Calculations with PBEsol in CP2K supply the densities of states near the Fermi level of 7 crystals of space group P4mm, and these values make up the table below. The structures on which these results rest had been relaxed with r2SCAN beforehand. Unlike the other columns, the mean atomic mass is not calculated but obtained from the formula of each crystal.

| crystal | DOS within 0.2 eV of the Fermi level (states/eV per atom) | mean atomic mass (u) |
|---|---|---|
| Ba2VBiN4 | 0.165 | 73.83 |
| Al3NiCuPt | 0.299 | 66.38 |
| Al3NiPtRh | 0.370 | 72.94 |
| TaAl3Cu2 | 0.450 | 64.83 |
| TaAl3Ag2 | 0.439 | 79.61 |
| TiNbCu2 | 0.528 | 66.97 |
| TaInAg2O5 | 0.061 | 65.72 |

The highest density of states near the Fermi level in the table belongs to TiNbCu2 (0.528 states/eV per atom), the lowest to TaInAg2O5 (0.061 states/eV per atom). For these crystals, knowing the density of states near the Fermi level tells us little about the mean atomic mass. Averaged over the 3 crystals that contain copper, the density of states near the Fermi level is 0.426 states/eV per atom. For the remaining crystals the mean is 0.259 states/eV per atom.